Computed distance to the site's neighbours and change in volume per atom for a set of point defects in crystals that contain magnesium

Using MACE at the MACE-MPA-0 level, we calculated the distance to the site's neighbours and change in volume per atom of 8 point defects in crystals that contain magnesium. The results are tabulated below.

<table>
<tr><th>crystal</th><th>crystal structure</th><th>defect</th><th>mean distance to neighbours (Å)</th><th>change in volume (%)</th></tr>
<tr><td>K2Mg2SbAs</td><td>C2/c</td><td>Te-doped, cell of 24 atoms</td><td>2.99</td><td>1.8</td></tr>
<tr><td>Mg2Zn3Te5</td><td>R3m</td><td>In-doped, cell of 30 atoms</td><td>2.88</td><td>0.8</td></tr>
<tr><td>Mg3Zn2O5</td><td>Immm</td><td>10% As</td><td>2.58</td><td>13.7</td></tr>
<tr><td>MgCdS2</td><td>P3m1</td><td>Ga-doped, cell of 36 atoms</td><td>2.34</td><td>-1.6</td></tr>
<tr><td>MgO</td><td>rock salt</td><td>12.5% F</td><td>2.24</td><td>4.9</td></tr>
<tr><td>MgTiB2O6</td><td>R-3</td><td>Sc-doped, cell of 40 atoms</td><td>2.12</td><td>2.8</td></tr>
<tr><td>Na6MgO4</td><td>P6_3mc</td><td>N-doped, cell of 44 atoms</td><td>2.07</td><td>0.9</td></tr>
<tr><td>MgZn3Cd2O6</td><td>P3m1</td><td>11.1% Al</td><td>1.82</td><td>-0.8</td></tr>
</table>

There is no obvious connection between the change in volume per atom and the distance to the site's neighbours of these crystals. The largest distance to the site's neighbours in the table belongs to Te-doped K2Mg2SbAs, at 2.99 Å, and the smallest to MgZn3Cd2O6 with 11.1% Al, at 1.82 Å. For the 5 entries that contain oxygen, the mean distance to the site's neighbours comes to 2.17 Å. For all other entries it is 2.74 Å.